We calculated the distance to the site's neighbours, change in volume per atom and maximum gap near the Fermi level of 9 point defects in crystals that contain oxygen with HSE06, using the unnamed code, and collected the results in the table below.

```
crystal  crystal structure                      defect  mean distance to neighbours (Å)  change in volume (%)  max. gap near the Fermi level (eV)
BaMoO4              I4_1/a                    12.5% Sr                           2.6918                 −1.53                               5.679
KNbO3                 P4mm   S-doped, cell of 40 atoms                           2.3332                  4.16                               2.067
ZrO2                Pca2_1  Ag-doped, cell of 24 atoms                           2.3035                  0.39                               2.775
SrTiO3              I4/mcm   S-doped, cell of 40 atoms                           2.2942                  3.33                               2.902
ZnO               wurtzite  Sn-doped, cell of 36 atoms                           2.1911                  2.67                               1.591
LiNbO3                 R-3  Ta-doped, cell of 40 atoms                           1.9955                  0.14                               5.629
Ta2O5                 Pmmn                     6.25% V                           1.9173                 −0.78                               3.273
HfO2              P4_2/nmc                    6.25% Co                           1.8022                  0.81                               2.493
GeO2                P3_121  Mn-doped, cell of 27 atoms                           1.7531                  0.78                               2.984
```

As a rule, a larger maximum gap near the Fermi level comes with a smaller change in volume per atom here, with some exceptions. S-doped SrTiO3 and HfO2 with 6.25% Co run the other way. The maximum gap near the Fermi level of S-doped SrTiO3, at 2.902 eV, is larger than the 2.493 eV of HfO2 with 6.25% Co, yet the change in volume per atom of S-doped SrTiO3 is larger, at 3.33 % against 0.81 %. By change in volume per atom, S-doped KNbO3 comes out on top with 4.16 % and BaMoO4 with 12.5% Sr at the bottom with −1.53 %.